The product of resistivity and mean free path and c-axis Drude plasma energy shown here for 13 crystals of space group P4/nmm come from r2SCAN calculations run in VASP 6.6.1. Mean atomic masses in the table follow from the formulas and are not results of the calculations.

```
crystal  mean atomic mass (u)  resistivity × mean free path (×10⁻¹⁶ Ω m²)  c-axis Drude plasma energy (eV)
NbSiAs                  65.30                                      50.651                             2.01
CaGaN                   41.27                                      25.631                             1.89
ZrTaSi                 100.09                                      16.775                             2.74
HfTaSi                 129.17                                      16.428                             2.93
CaGaO                   41.93                                      15.765                             0.98
TiAu                   122.42                                      13.972                             3.02
WSiAs                   95.62                                      12.697                             3.65
GaAu                   133.35                                      11.867                             6.84
TaRuN                   98.68                                      11.255                             1.93
MgAu                   110.64                                       9.681                             7.10
NbAlC                   43.97                                       9.104                             4.85
NbWC                    96.25                                       8.366                             6.77
RuWN                    99.64                                       7.515                             3.55
```

The largest product of resistivity and mean free path in the table belongs to NbSiAs (50.651 ×10⁻¹⁶ Ω m²), the smallest to RuWN (7.515 ×10⁻¹⁶ Ω m²). In most cases, the crystals whose product of resistivity and mean free path is larger have a lower c-axis Drude plasma energy.

One exception is GaAu: its product of resistivity and mean free path is larger than that of RuWN (11.867 ×10⁻¹⁶ Ω m² against 7.515 ×10⁻¹⁶ Ω m²), yet its c-axis Drude plasma energy is higher (6.84 eV against 3.55 eV). Similarly, the product of resistivity and mean free path of NbSiAs (50.651 ×10⁻¹⁶ Ω m²) is larger than that of CaGaO (15.765 ×10⁻¹⁶ Ω m²), and yet the c-axis Drude plasma energy of NbSiAs, 2.01 eV, is higher than the 0.98 eV of CaGaO. Product of resistivity and mean free path averages 24.138 ×10⁻¹⁶ Ω m² among the 4 crystals that contain silicon and 12.573 ×10⁻¹⁶ Ω m² among the others.